### Sheets that contain molybdenum, ionisation energy and band gap from calculation

The ionisation energy and band gap of 8 sheets that contain molybdenum were calculated with PBEsol in Quantum ESPRESSO and are tabulated below. All structures are those obtained by prior relaxation with PBE.

| crystal | ionisation energy (eV) | band gap (eV) |
|---|---|---|
| MoTe2 | 4.9 | 1.08 |
| WMoTe2S2 | 5.0 | 1.27 |
| WMoSe4 | 5.3 | 1.47 |
| MoSe2 | 5.4 | 1.45 |
| WMoSe2S2 | 5.5 | 1.57 |
| Mo3Se2S4 | 5.7 | 1.59 |
| WMoS4 | 5.9 | 1.71 |
| MoS2 | 6.0 | 1.67 |

In most cases the ionisation energy is higher where the band gap is larger. Although the band gap of WMoSe4 is larger than that of MoSe2 (1.47 eV against 1.45 eV), its ionisation energy is lower (5.3 eV against 5.4 eV). For the 5 crystals that contain sulfur, the mean ionisation energy is 5.6 eV, against 5.2 eV for the others. Among these crystals the ionisation energy is highest for MoS2 (6.0 eV) and lowest for MoTe2 (4.9 eV).